Listed here are 14 lithium interstitials with their defect formation energy and maximum shift of a host atom. These are calculated values, obtained with SevenNet-0+D3(BJ) in SevenNet 0.13.0, not measurements.

<table>
<tr><th>crystal</th><th>crystal structure</th><th>defect</th><th>defect formation energy (eV)</th><th>max. shift of a host atom (Å)</th></tr>
<tr><td>SnO2</td><td>P4_2/mnm</td><td>Li interstitial, cell of 25 atoms</td><td>-1.13</td><td>0.13</td></tr>
<tr><td>TiSiN2O</td><td>Cc</td><td>Li interstitial, cell of 31 atoms</td><td>-1.54</td><td>0.27</td></tr>
<tr><td>SbSI</td><td>Pnma</td><td>Li interstitial, cell of 25 atoms</td><td>-1.70</td><td>0.23</td></tr>
<tr><td>Ti3N2O3</td><td>Cmcm</td><td>Li interstitial, cell of 49 atoms</td><td>-1.77</td><td>0.15</td></tr>
<tr><td>BPO4</td><td>I-4</td><td>Li interstitial, cell of 31 atoms</td><td>-1.96</td><td>0.07</td></tr>
<tr><td>Si3Ge3N8</td><td>P3</td><td>Li interstitial, cell of 29 atoms</td><td>-1.66</td><td>0.14</td></tr>
<tr><td>AlGa2InO6</td><td>Cm</td><td>Li interstitial, cell of 31 atoms</td><td>-0.80</td><td>0.41</td></tr>
<tr><td>SiGe</td><td>Cm</td><td>Li interstitial, −2% biaxial strain in the (11-20) plane, cell of 33 atoms</td><td>-0.28</td><td>0.06</td></tr>
<tr><td>InAs</td><td>zinc blende</td><td>Li interstitial, cell of 33 atoms</td><td>-0.78</td><td>0.07</td></tr>
<tr><td>SiGeO4</td><td>P2_1</td><td>Li interstitial, cell of 25 atoms</td><td>-1.39</td><td>0.25</td></tr>
<tr><td>HfO2</td><td>P2_1/c</td><td>Li interstitial, cell of 25 atoms</td><td>0.74</td><td>0.18</td></tr>
<tr><td>Ga3AlAs4</td><td>Pm</td><td>Li interstitial, cell of 33 atoms</td><td>-0.75</td><td>0.06</td></tr>
<tr><td>Si3N4</td><td>I-43d</td><td>Li interstitial, cell of 29 atoms</td><td>1.92</td><td>0.19</td></tr>
<tr><td>BAs</td><td>zinc blende</td><td>Li interstitial, cell of 55 atoms</td><td>-0.15</td><td>0.08</td></tr>
</table>

No clear connection between the defect formation energy and the maximum shift of a host atom can be seen in these data. Among these crystals the defect formation energy is highest for the Li interstitial in Si3N4 and lowest for the Li interstitial in BPO4, with values of 1.92 eV and -1.96 eV. All defects considered here carry no charge. Their energies refer to atoms exchanged with the pure elements.